**Overview of films that contain indium with calculated minimum direct gap and surface energy**

The values in this table come from PBEsol calculations in Quantum ESPRESSO and cover the minimum direct gap and surface energy of 8 films that contain indium.

| crystal | crystal structure | film | minimum direct gap (eV) | surface energy (J/m²) |
|---|---|---|---|---|
| Ga2In3P5(100) | C2 | 18.0 Å | 1.1 | 1.101 |
| InSe(001) | Pnnm | 12.4 Å | 1.2 | 0.430 |
| InP(110) | zinc blende | 18.7 Å | 0.9 | 0.691 |
| GaIn2As3(010) | Imm2 | 12.6 Å | 0.5 | 0.572 |
| Y2ScInN4(11-20) | R-3m | 8.4 Å | 0.6 | 2.264 |
| In5As4P(100) | I-4m2 | 4.3 Å | 1.5 | 0.478 |
| In2AsP(11-20) | P3m1 | 4.2 Å | 1.8 | 0.474 |
| Ga2In2As3P(010) | Cm | 4.1 Å | 1.8 | 0.477 |

Crystals with a higher surface energy mostly have a smaller minimum direct gap. Ga2In3P5(100) departs from this tendency: its surface energy is higher than that of GaIn2As3(010) (1.101 J/m² against 0.572 J/m²), yet its minimum direct gap is larger (1.1 eV against 0.5 eV). Likewise, Ga2In2As3P(010) reaches a higher surface energy than InSe(001), 0.477 J/m² compared with 0.430 J/m², while its minimum direct gap is larger, with 1.8 eV for Ga2In2As3P(010) and 1.2 eV for InSe(001). For the 5 crystals that contain phosphorus, the mean minimum direct gap comes to 1.4 eV. The remaining crystals average 0.8 eV.